This table collects MACE-MPA-0 results for the mean nearest-neighbour distance and surface energy of 11 films with (10-10) faces. I performed the calculations with MACE.

```
crystal	crystal structure	film	mean nearest-neighbour distance (Å)	surface energy (J/m²)
WP(10-10)	wurtzite	7.8 Å	2.3702	0.171
TaSiC2(10-10)	P6_3mc	8.4 Å	1.9084	1.456
ZrVC2(10-10)	R-3m	5.4 Å	2.0091	2.835
Nb2C(10-10)	CdI2 type	5.4 Å	2.1230	2.756
FeGe(10-10)	P6/mmm	5.7 Å	2.4465	1.633
Al2Ni(10-10)	P-3m1	12.0 Å	2.3941	1.117
InCuO2(10-10)	R-3m	4.8 Å	1.9071	1.222
SiSnC2(10-10)	P6_3mc	14.5 Å	1.9526	0.979
TiWC2(10-10)	R-3m	5.2 Å	2.0068	3.263
Zr2HfN3(10-10)	P-3m1	11.1 Å	2.1865	2.315
LuSc2N3(10-10)	P-3m1	8.4 Å	2.1052	2.587
```

I find no clear relation between the mean nearest-neighbour distance and the surface energy in this set. Of all entries, FeGe(10-10) has the largest mean nearest-neighbour distance (2.4465 Å) and InCuO2(10-10) the smallest (1.9071 Å).